# Maximum zone-centre phonon frequency without LO shift and elastic constant C44 of crystals of four elements

The table lists 10 crystals of four elements together with their maximum zone-centre phonon frequency without LO shift and elastic constant C44, as calculated with PBEsol in SIESTA 5.4.2.

| crystal | max. phonon at Γ, no LO shift (cm⁻¹) | C44 (GPa) |
|---|---|---|
| InNiCuAg (F-43m) | 205.09 | 72.33 |
| MgPbSeS (R3m) | 235.29 | 43.69 |
| LiMg2AlSe4 (I-42m) | 365.62 | 23.40 |
| CaLi4CdSn2 (R-3m) | 371.70 | 13.60 |
| Ti4CdP4S (I4/mmm) | 390.11 | 6.52 |
| Li2Zn4PdPt (R-3m) | 416.75 | 36.82 |
| KNaGeF6 (F-43m) | 590.26 | 13.99 |
| BaGe2PbO6 (Fm-3m) | 693.22 | 140.72 |
| Ba2YBiO6 (Fm-3m) | 710.66 | 61.33 |
| ScGaCu2O4 (P-3m1) | 744.55 | 21.26 |

The maximum zone-centre phonon frequency without LO shift is highest for ScGaCu2O4 and lowest for InNiCuAg, with values of 744.55 cm⁻¹ and 205.09 cm⁻¹. Put side by side, the maximum zone-centre phonon frequency without LO shift and elastic constant C44 values show no clear pattern. The 3 crystals that contain oxygen have a mean maximum zone-centre phonon frequency without LO shift of 716.14 cm⁻¹, compared with 367.83 cm⁻¹ for the rest.